Results for films with (010) faces that contain oxygen: band gap, work function, surface energy and mean nearest-neighbour distance

The table lists band gap, work function, surface energy and mean nearest-neighbour distance for 6 films with (010) faces that contain oxygen, all calculated with LDA in VASP 6.6.1.

| crystal | crystal structure | film | band gap (eV) | work function (eV) | surface energy (J/m²) | mean nearest-neighbour distance (Å) |
|---|---|---|---|---|---|---|
| TiO(010) | C2/m | 4.1 Å | 0.000 | 2.99 | 1.46 | 2.001 |
| Li2CuO2(010) | Immm | 5.4 Å | 0.000 | 3.63 | 0.79 | 1.867 |
| MgZnO2(010) | Cmmm | 11.6 Å | 0.000 | 5.25 | 3.49 | 1.898 |
| IrWO4(010) | Cmmm | 6.6 Å | 0.000 | 5.78 | 1.44 | 1.956 |
| VWO4(010) | Cmmm | 6.7 Å | 0.000 | 5.99 | 1.15 | 1.874 |
| VRuO4(010) | Cmmm | 6.6 Å | 0.000 | 6.42 | 0.92 | 1.822 |

- Where the mean nearest-neighbour distance was larger, the surface energy was mostly higher too.
- TiO(010) and MgZnO2(010) did not fit the tendency. TiO(010) had the larger mean nearest-neighbour distance, 2.001 Å against 1.898 Å, and still the lower surface energy, 1.46 J/m² against 3.49 J/m².
- The surface energy ranged from 0.79 J/m² for Li2CuO2(010) to 3.49 J/m² for MgZnO2(010).